The table below lists the maximum shift of a host atom and outward shift of the neighbours of 10 point defects in crystals that contain silicon, all of which were calculated with Tersoff in LAMMPS 22 Jul 2025.

| crystal | crystal structure | defect | max. shift of a host atom (Å) | mean outward shift of neighbours (Å) |
|---|---|---|---|---|
| SiGe7 | Cm | Ge vacancy (site 5 of 7), cell of 31 atoms | 0.120 | 0.091 |
| Si9Ge5 | R3m | Ge vacancy (site 3 of 5), cell of 41 atoms | 0.145 | 0.076 |
| SiGe3 | R-3m | Ge vacancy (site 2 of 3), +1% biaxial strain in the (0001) plane, cell of 31 atoms | 0.163 | 0.127 |
| Si3Ge | P3m1 | Ge vacancy (site 1 of 3), cell of 47 atoms | 0.231 | 0.148 |
| SiGe | P2_1 | Ge vacancy (site 5 of 8), cell of 31 atoms | 0.234 | 0.120 |
| Si2Ge | Cm | Si vacancy (site 3 of 8), cell of 35 atoms | 0.253 | 0.211 |
| Si5Ge3 | Cm | Si vacancy (site 5 of 5), cell of 31 atoms | 0.258 | 0.159 |
| SiC | P3m1 | C vacancy (site 2 of 5), cell of 39 atoms | 0.357 | -0.114 |
| Si3C | Imm2 | Si vacancy (site 2 of 3), cell of 39 atoms | 0.366 | 0.290 |
| SiO2 | I-4 | O vacancy (site 2 of 2), cell of 35 atoms | 0.948 | -0.321 |

Sorting the crystals by maximum shift of a host atom does not bring their outward shift of the neighbours into any recognizable order. The maximum shift of a host atom of the O vacancy in SiO2, 0.948 Å, is the largest in the set, whereas that of the Ge vacancy in SiGe7, 0.120 Å, is the smallest.